**Table of work function, mean nearest-neighbour distance and surface energy: films with (0001) faces**

Calculations with PBEsol in GPAW 26.7.0 give the work function, mean nearest-neighbour distance and surface energy of the 13 films with (0001) faces collected in the table.

| crystal | crystal structure | film | work function (eV) | mean nearest-neighbour distance (Å) | surface energy (J/m²) |
|---|---|---|---|---|---|
| SrIn3(0001) | P6_3/mmc | 7.5 Å | 3.1 | 3.18 | 0.585 |
| ScSn3(0001) | P6_3/mmc | 8.4 Å | 3.9 | 3.06 | 0.474 |
| Sc3Al(0001) | P6_3/mmc | 5.0 Å | 3.8 | 2.92 | 1.401 |
| YAl3(0001) | P6_3/mmc | 9.1 Å | 3.9 | 2.84 | 1.385 |
| Al(0001) | P6_3/mmc | 7.1 Å | 3.9 | 2.83 | 0.929 |
| YGa3(0001) | P6_3/mmc | 4.5 Å | 3.8 | 2.70 | 1.042 |
| HfTi3(0001) | P6_3/mmc | 4.7 Å | 4.0 | 2.66 | 1.885 |
| Te(0001) | P3_221 | 4.0 Å | 4.2 | 2.59 | 0.615 |
| NbSi2(0001) | P6_222 | 13.1 Å | 4.1 | 2.57 | 2.521 |
| VGe2(0001) | P6_222 | 8.8 Å | 4.3 | 2.53 | 1.765 |
| NbMo3(0001) | R-3m | 4.6 Å | 3.7 | 2.47 | 3.250 |
| TaCo3(0001) | R-3m | 10.3 Å | 5.2 | 2.47 | 3.113 |
| CrSi2(0001) | P6_222 | 6.3 Å | 4.3 | 2.40 | 2.152 |

By and large, the mean nearest-neighbour distance falls as the surface energy rises in this table, so that a higher surface energy usually means a smaller mean nearest-neighbour distance. Compare Sc3Al(0001) with Te(0001). The surface energy of Sc3Al(0001) is 1.401 J/m², that of Te(0001) 0.615 J/m², and yet the mean nearest-neighbour distance of Sc3Al(0001) (2.92 Å) is larger than that of Te(0001) (2.59 Å). The surface energy ranges from 0.474 J/m² for ScSn3(0001) to 3.250 J/m² for NbMo3(0001).